We consider 17 crystals of three elements. Their mean nearest-neighbour distance, density and basal-plane Drude plasma energy were computed in VASP at the PBEsol level and are listed below. The mean atomic mass depends only on the formula. It is therefore not an outcome of the calculations.

| crystal | mean nearest-neighbour distance (Å) | density (g/cm³) | mean atomic mass (u) | basal-plane Drude plasma energy (eV) |
|---|---|---|---|---|
| InAu2Sn (P3m1) | 2.756 | 11.24 | 157 | 7.3 |
| Zr3CN2 (P-3m1) | 2.284 | 7.15 | 52 | 7.2 |
| AlNiCu2 (R3m) | 2.472 | 7.43 | 53 | 5.7 |
| AlWC2 (P-6m2) | 2.024 | 8.50 | 59 | 5.5 |
| Nb2CuRu (P4/mmm) | 2.706 | 9.61 | 88 | 5.5 |
| Mo2AsP (P-6m2) | 2.464 | 8.26 | 74 | 4.9 |
| La2Y2O (P4/mmm) | 2.645 | 6.36 | 94 | 4.5 |
| Zr2PdSb3 (P-4m2) | 2.890 | 8.30 | 109 | 4.4 |
| NbCrSi (P3m1) | 2.468 | 6.54 | 58 | 4.4 |
| SrMg2Si2 (P-3m1) | 2.798 | 2.52 | 38 | 4.3 |
| Al3CoIr2 (P-3m1) | 2.515 | 11.35 | 87 | 4.3 |
| TiTaN (P4/nmm) | 2.087 | 10.81 | 81 | 4.3 |
| HfTiGe (P4/nmm) | 2.631 | 9.32 | 100 | 4.2 |
| TaVC2 (P-3m1) | 2.160 | 10.22 | 64 | 4.0 |
| SrFe2Bi2 (I4/mmm) | 2.826 | 8.81 | 123 | 4.0 |
| Sc2GeSe (R-3m) | 2.702 | 4.99 | 60 | 3.1 |
| TiMoGe (R3m) | 2.623 | 7.45 | 72 | 2.4 |

Knowing the basal-plane Drude plasma energy of a crystal in this table does not tell us much about its mean nearest-neighbour distance. The basal-plane Drude plasma energy reaches its maximum for InAu2Sn and its minimum for TiMoGe. The two values are 7.3 eV and 2.4 eV.